### Sulfur interstitials: maximum shift of a host atom and defect formation energy

The maximum shift of a host atom and defect formation energy of 7 sulfur interstitials are collected here. Each value is the result of a calculation with PBE in the unnamed code.

| crystal | crystal structure | defect | max. shift of a host atom (Å) | defect formation energy (eV) |
|---|---|---|---|---|
| KCrP2S7 | C2 | S interstitial, cell of 34 atoms | 1.3 | 0.772 |
| ZnCd2Se2S | I-4m2 | S interstitial, cell of 31 atoms | 1.2 | 1.378 |
| Cd4SeS3 | P3m1 | S interstitial, cell of 33 atoms | 1.2 | 1.537 |
| CdS | I-4m2 | S interstitial, +2% biaxial strain in the (001) plane, cell of 33 atoms | 1.1 | 2.742 |
| Mg2Cd4TeS5 | P3m1 | S interstitial, cell of 49 atoms | 0.7 | 1.328 |
| LaMo6S8 | R-3 | S interstitial, cell of 31 atoms | 0.7 | 1.873 |
| MnS | I-4m2 | S interstitial, cell of 33 atoms | 0.5 | 2.777 |

Where the maximum shift of a host atom is larger, the defect formation energy is mostly lower. Not every crystal fits. The S interstitial in Cd4SeS3 has the larger maximum shift of a host atom (1.2 Å, against 0.7 Å for the S interstitial in Mg2Cd4TeS5) but the higher defect formation energy (1.537 eV, against 1.328 eV). The maximum shift of a host atom is largest for the S interstitial in KCrP2S7, at 1.3 Å, and smallest for the S interstitial in MnS, at 0.5 Å. The defects are neutral. Their energies are for atoms exchanged with the pure elements.